Calculations with r2SCAN in GPAW 26.7.0 yield the density of states near the Fermi level, maximum zone-centre phonon frequency without LO shift and minimum optical phonon frequency of the 6 crystals that contain scandium in the table.

```
crystal  structure  DOS within 0.2 eV of the Fermi level (states/eV per atom)  max. phonon at Γ, no LO shift (cm⁻¹)  min. optical phonon at Γ (cm⁻¹)
ScB2        P6/mmm                                                        0.3                                758.73                              420
Sc3SnC       Pm-3m                                                        0.5                                502.95                              144
Sc2ZnIr    Heusler                                                        0.5                                260.37                               95
Sc3GeSn      Pm-3m                                                        0.5                                395.81                               37
ScCdAg2    Heusler                                                        0.6                                201.31                               95
Sc2CuSn      F-43m                                                        1.7                                200.64                               50
```

Crystals with a higher density of states near the Fermi level tend to have a lower maximum zone-centre phonon frequency without LO shift.